We calculated the density and volume per atom of 12 crystals that contain silicon. The method was PBE, and the program was VASP.

| crystal | structure | density (g/cm³) | volume per atom (Å³) |
|---|---|---|---|
| NiPtSiGe | P2_1/m | 10.05 | 14.638 |
| V2SiGe | Pmmm | 6.11 | 13.767 |
| TiTaNb2Si4 | Pmm2 | 6.97 | 15.683 |
| WSiO4 | F-43m | 3.38 | 22.616 |
| Si6GeSn | Amm2 | 3.32 | 22.489 |
| VWSi | I4mm | 10.38 | 14.024 |
| CaGaNi2Si | I4mm | 5.18 | 16.357 |
| MgSiO3 | R32 | 3.74 | 8.924 |
| BaZn2Si2 | Imm2 | 5.11 | 21.067 |
| Zr2HfNbSi4 | Pmmm | 6.74 | 17.441 |
| Rb4Si2GeCS2 | Cm | 3.13 | 29.045 |
| SiGe | Iba2 | 4.18 | 19.997 |

The density is highest for VWSi (10.38 g/cm³) and lowest for Rb4Si2GeCS2 (3.13 g/cm³). Crystals with a larger volume per atom mostly have a lower density. There are exceptions. Among the departures from this tendency is Zr2HfNbSi4. Its volume per atom of 17.441 Å³ exceeds the 8.924 Å³ of MgSiO3, whereas its density (6.74 g/cm³) is higher than the 3.74 g/cm³ found for MgSiO3. Zr2HfNbSi4 is denser than MgSiO3 because its atoms are heavier on average. The mean atomic mass is 71 u for Zr2HfNbSi4 and 20 u for MgSiO3. This is enough to outweigh the larger volume per atom of Zr2HfNbSi4, since density is mass per atom over volume per atom. Compare V2SiGe with VWSi. Their volume per atom is close, 13.767 Å³ and 14.024 Å³. But the density is 6.11 g/cm³ for V2SiGe and 10.38 g/cm³ for VWSi. Volumes from PBE are usually slightly too large. The densities are then slightly too low.